Calculated density of states near the Fermi level, formation energy and mean nearest-neighbour distance of crystals that contain tantalum

The table lists density of states near the Fermi level, formation energy and mean nearest-neighbour distance for 9 crystals that contain tantalum, calculated with PBEsol in VASP 6.6.1. The mean atomic mass is taken from the formula, not computed.

```
crystal    structure  DOS within 0.2 eV of the Fermi level (states/eV per atom)  formation energy (eV/atom)  mean atomic mass (u)  mean nearest-neighbour distance (Å)
HfTa2NbC4        R3m                                                      0.290                     -0.7733                    85                                 2.23
Zr2Ta3C5      I4/mmm                                                      0.302                     -0.7712                    79                                 2.22
TaVBe2B2       P-6m2                                                      0.129                     -0.6010                    45                                 2.03
TaReAs3           Cm                                                      0.369                     -0.2484                   118                                 2.53
Ta2NbPC2          Pm                                                      0.582                     -0.2468                    85                                 2.19
Ta3Nb3Sn2       Pmm2                                                      1.165                     -0.1540                   132                                 2.67
TaWAs4          Cmmm                                                      0.467                     -0.0592                   111                                 2.75
Ta2AlCu       P4/mmm                                                      0.755                     -0.0585                   113                                 2.75
TaSi3SnC3       P3m1                                                      0.501                      0.3910                    52                                 2.00
```

A larger mean nearest-neighbour distance generally goes with a higher mean atomic mass here, though not in every case. Not every pair fits. Although the mean nearest-neighbour distance of TaWAs4 is larger than that of TaReAs3 (2.75 Å, 2.53 Å), its mean atomic mass, 111 u, is lower than the 118 u of TaReAs3.